## A table of density, formation energy and mean nearest-neighbour distance for crystals that contain thallium

Here we summarize SevenNet-0 calculations in SevenNet of the density, formation energy and mean nearest-neighbour distance for 17 crystals that contain thallium. The mean atomic mass is not a result of the calculations. It follows directly from the formula.

| crystal | structure | density (g/cm³) | formation energy (eV/atom) | mean atomic mass (u) | mean nearest-neighbour distance (Å) |
|---|---|---|---|---|---|
| Zr2GaTlO6 | Amm2 | 6.107 | −2.324 | 55.25 | 2.0639 |
| LiTlF4 | R-3m | 6.233 | −2.113 | 47.89 | 2.0940 |
| TiTl2F6 | P-3m1 | 6.033 | −2.754 | 63.40 | 2.1444 |
| TlAuSnF6 | P3m1 | 7.069 | −1.788 | 70.45 | 2.1556 |
| Ca2TaTlO6 | P4/mmm | 6.537 | −2.206 | 56.15 | 2.1664 |
| In3TlN4 | P3m1 | 7.560 | 0.268 | 75.61 | 2.1953 |
| CsTlSnF6 | P3m1 | 5.026 | −2.491 | 63.33 | 2.2257 |
| ScZnTlC2 | P-4m2 | 6.923 | 0.651 | 67.75 | 2.2968 |
| InTlBi2F8 | Cm | 5.454 | −2.175 | 74.10 | 2.3277 |
| Na3TlF6 | Fm-3m | 3.852 | −2.258 | 38.73 | 2.3590 |
| TlNi2S2 | I4/mmm | 6.923 | −0.339 | 77.18 | 2.4670 |
| TlCu2S2 | I4/mmm | 6.784 | −0.256 | 79.12 | 2.5521 |
| In3TlAs4 | P3m1 | 5.785 | −0.150 | 106.07 | 2.6802 |
| Zr3Tl | Pm-3n | 8.617 | −0.071 | 119.51 | 2.9291 |
| Li6Tl5Cd | P3m1 | 7.605 | −0.206 | 98.00 | 2.9747 |
| CsTlCl3 | cubic perovskite | 4.227 | −1.393 | 88.73 | 3.0243 |
| YMgTl | P-62m | 6.800 | −0.353 | 105.86 | 3.0361 |

On the whole, a higher formation energy goes with a higher mean atomic mass, but not in every case. One exception is ScZnTlC2, with a formation energy of 0.651 eV/atom and a mean atomic mass of 67.75 u, compared with YMgTl, with a formation energy of −0.353 eV/atom and a mean atomic mass of 105.86 u. Its formation energy is higher, but its mean atomic mass is lower. Comparing LiTlF4 with TiTl2F6 gives a further exception. The formation energy is higher for LiTlF4 (−2.113 eV/atom against −2.754 eV/atom), but the mean atomic mass of LiTlF4 is lower (47.89 u against 63.40 u).